Computed values of band gap, minimum optical phonon frequency and lattice parameter a for crystals of space group F-43m that contain selenium

The following table gives calculated values for the band gap, minimum optical phonon frequency and lattice parameter a of 6 crystals of space group F-43m that contain selenium. All values come from PBEsol calculations performed in the unnamed plane-wave code.

| crystal | band gap (eV) | min. optical phonon at Γ (cm⁻¹) | a (Å) |
|---|---|---|---|
| LiAlCo4Se8 | 0.262 | 98 | 10.059 |
| LiScCo4Se8 | 0.551 | 77 | 10.184 |
| Al5CuSe8 | 0.655 | 82 | 10.498 |
| Ga5CuSe8 | 0.000 | 41 | 10.613 |
| CsLiMoSe4 | 1.072 | -40 | 10.860 |
| In5CuSe8 | 0.000 | 33 | 11.197 |

Knowing the lattice parameter a of a crystal in the table gives little indication of its band gap. Splitting the table into the 3 crystals that contain copper and the remainder gives mean band gaps of 0.218 eV and 0.628 eV, respectively.

With PBEsol, band gaps typically come out smaller than measured. In the table of phonon frequencies, a negative value denotes an imaginary frequency, which indicates that the structure is not stable in the form given. Whether each of these crystals can actually be made is not settled by such calculations, and some are known only on paper.